## Net spin moment per atom, mean nearest-neighbour distance and density for a set of crystals that contain cobalt

For 7 crystals that contain cobalt, the net spin moment per atom, mean nearest-neighbour distance and density were calculated with PBE+U using SIESTA. The results are given below. The mean atomic mass is not a calculated result but follows from the formula.

```
crystal,structure,net moment per atom (μB),mean nearest-neighbour distance (Å),density (g/cm³),mean atomic mass (u)
KNaCoF4,I4mm,0.0,2.1604,3.078,28.14
LiCoF4,I4_1/amd,0.7,1.8585,3.140,23.64
K2CoF4,I4/mmm,0.0,2.2109,3.179,30.45
CaCoSi2O6,C2/c,0.3,1.7522,3.680,25.12
Ca2ZnCoSi4O12,C2,0.1,1.7534,3.702,25.44
CoF2,rutile,0.0,2.0355,4.471,32.31
MnCoO3,R-3,0.0,1.9494,5.353,32.37
```

The mean nearest-neighbour distance ranges from 1.7522 Å for CaCoSi2O6 to 2.2109 Å for K2CoF4. In most cases, a larger net spin moment per atom goes with a smaller mean nearest-neighbour distance. The tendency does not hold for LiCoF4 and CaCoSi2O6. Although LiCoF4 has the larger net spin moment per atom, 0.7 μB compared with 0.3 μB, its mean nearest-neighbour distance of 1.8585 Å is larger than the 1.7522 Å of CaCoSi2O6.

It is not clear from such calculations that all of these crystals can be made, and some of them are purely hypothetical.